Minimum direct gaps for a set of crystals of two elements

This table contains minimum direct gaps of 12 crystals of two elements. The values come from B3LYP calculations run in the unnamed code. Structures used here come from an earlier relaxation with PBE. Unlike the other columns, the mean atomic mass does not come from the calculations but from the formula.

| crystal | structure | mean atomic mass (u) | minimum direct gap (eV) |
|---|---|---|---|
| SiC | zinc blende | 20 | 6.333 |
| HfO2 | rutile | 70 | 5.834 |
| AlN | rock salt | 20 | 7.456 |
| OsAs2 | Pnnm | 113 | 1.959 |
| GaAs | zinc blende | 72 | 1.121 |
| SnO2 | P4_2/nmc | 50 | 2.550 |
| FeAs2 | Pnnm | 69 | 1.811 |
| SiO2 | P1 | 20 | 7.705 |
| AlAs | zinc blende | 51 | 2.978 |
| BAs | zinc blende | 43 | 4.571 |
| ZrO2 | P4_2/nmc | 41 | 6.055 |
| TiO2 | P4_2/mnm | 27 | 3.607 |

Crystals with a larger minimum direct gap tend to have a lower mean atomic mass. Compared with SnO2, HfO2 has a larger minimum direct gap (5.834 eV against 2.550 eV) but a higher mean atomic mass (70 u against 50 u), contrary to the tendency.